**Results for crystals of space group Pmm2: maximum zone-centre phonon frequencies without LO shift**

Calculations with SevenNet-l3i5, carried out in SevenNet, provide the maximum zone-centre phonon frequencies without LO shift of the 8 crystals of space group Pmm2 listed below. The values of mean atomic mass were taken from the formulas and are not outputs of the calculations.

```
crystal,mean atomic mass (u),"max. phonon at Γ, no LO shift (cm⁻¹)"
Pb8Te3Se3S2,146.34,200.8
Ge7Sn,78.39,226.5
Fe2Ni2Pd3Pt,92.93,254.7
Fe4Co3Ni,57.36,313.0
BaZr2SnO6,53.45,654.2
HfNb3Se5O3,75.01,659.8
Sr2ZrPbO6,56.97,673.6
KLaZr2O6,45.64,720.2
```

In general, crystals with a higher maximum zone-centre phonon frequency without LO shift have a lower mean atomic mass, although the relation is not strict. This does not hold for Fe2Ni2Pd3Pt and Ge7Sn. The maximum zone-centre phonon frequency without LO shift is 254.7 cm⁻¹ for Fe2Ni2Pd3Pt and 226.5 cm⁻¹ for Ge7Sn, whereas the mean atomic mass is 92.93 u for Fe2Ni2Pd3Pt and 78.39 u for Ge7Sn, so that the mean atomic mass of Fe2Ni2Pd3Pt is higher. Averaged over the 4 crystals that contain oxygen, the maximum zone-centre phonon frequency without LO shift is 677.0 cm⁻¹. For the others, the average is 248.8 cm⁻¹. The calculations say nothing about whether these crystals can be made, and some of them have so far existed only on paper.